FLEUR MaX-R8.1 was used with PBEsol to calculate the band gaps of 11 crystals that contain thallium. The table gives the results. Relaxation of the structures was done first, with r2SCAN. The mean atomic mass was worked out from the formula. The calculations did not produce it.

```
crystal,structure,band gap (eV),mean atomic mass (u)
Tl2AgBiCl6,Fm-3m,1.584,93.8
ScTl3C3,P6_3/mmc,0.000,99.2
Tl2CuAgTe4,I-4,0.000,136.3
TlAgTe,P4/nmm,0.344,146.6
Tl3AsSe3,R3m,0.691,132.1
TlAgTe,Pnma,0.513,146.6
TlCuSe2,P-4m2,0.000,106.5
TlGeI3,R3m,0.938,131.5
Sc2TlP3,P-6m2,0.000,64.5
GaTlTe2,I4/mcm,0.490,132.3
TlS,I4/mcm,0.522,118.2
```

The table shows no clear relation between the mean atomic mass and the band gap.

Measured band gaps are usually larger than those from PBEsol.